Using GPAW with PBEsol+D3(BJ), we calculated the minimum direct gap and lattice parameter a of 7 crystals of space group P6_3mc, and the results are collected in the table.

```json
[
  {"crystal": "ZnS", "minimum direct gap (eV)": 2.223, "a (Å)": 3.75},
  {"crystal": "Al2SeS", "minimum direct gap (eV)": 2.187, "a (Å)": 3.60},
  {"crystal": "Zn3SeS2", "minimum direct gap (eV)": 1.673, "a (Å)": 3.81},
  {"crystal": "Ga2SeS", "minimum direct gap (eV)": 1.189, "a (Å)": 3.64},
  {"crystal": "SnC", "minimum direct gap (eV)": 0.997, "a (Å)": 3.53},
  {"crystal": "GaSe", "minimum direct gap (eV)": 0.842, "a (Å)": 3.72},
  {"crystal": "CsSnAs", "minimum direct gap (eV)": 0.455, "a (Å)": 4.13}
]
```

Between minimum direct gap and lattice parameter a, the table shows no evident link. Among all entries, CsSnAs shows the largest lattice parameter a (4.13 Å) and SnC the smallest (3.53 Å).